**Calculated degree of spin polarisation near the Fermi level and Fermi velocity for crystals of two elements**

This table collects calculated degree of spin polarisation near the Fermi level and Fermi velocity for 12 crystals of two elements. The method throughout is r2SCAN, and the program is GPAW. Before these calculations, the structures had been relaxed with another method, PBE. The mean atomic mass needs no calculation of this kind, since it is fixed by the formula of each crystal.

| crystal | degree of spin polarisation (%) | mean Fermi velocity (×10⁵ m/s) | mean atomic mass (u) |
|---|---|---|---|
| MnAu2 (I4/mmm) | 13 | 8.76 | 149.6 |
| FePt (CsCl type) | 72 | 3.72 | 125.5 |
| TiW (P4/mmm) | 2 | 5.09 | 115.9 |
| VAg3 (Cu3Au type) | 19 | 3.84 | 93.6 |
| NiPd (WC type) | 82 | 2.29 | 82.6 |
| MnZn (CsCl type) | 47 | 4.68 | 60.2 |
| MnNi (CsCl type) | 40 | 4.60 | 56.8 |
| TiCo (CsCl type) | 66 | 4.21 | 53.4 |
| AlFe3 (Fm-3m) | 63 | 3.10 | 48.6 |
| Mn3Al (Fm-3m) | 48 | 2.42 | 47.9 |
| FeN (rock salt) | 33 | 5.13 | 34.9 |
| MnO2 (fluorite) | 100 | 3.46 | 29.0 |

As a rule, crystals with a higher Fermi velocity have a lower degree of spin polarisation near the Fermi level, though the tendency is not strict. One exception is FePt. Its Fermi velocity is higher than that of Mn3Al (3.72 ×10⁵ m/s against 2.42 ×10⁵ m/s), yet its degree of spin polarisation near the Fermi level is higher (72 % against 48 %). Of the crystals listed, MnO2 has the highest degree of spin polarisation near the Fermi level, at 100 %, and TiW has the lowest degree of spin polarisation near the Fermi level, at 2 %.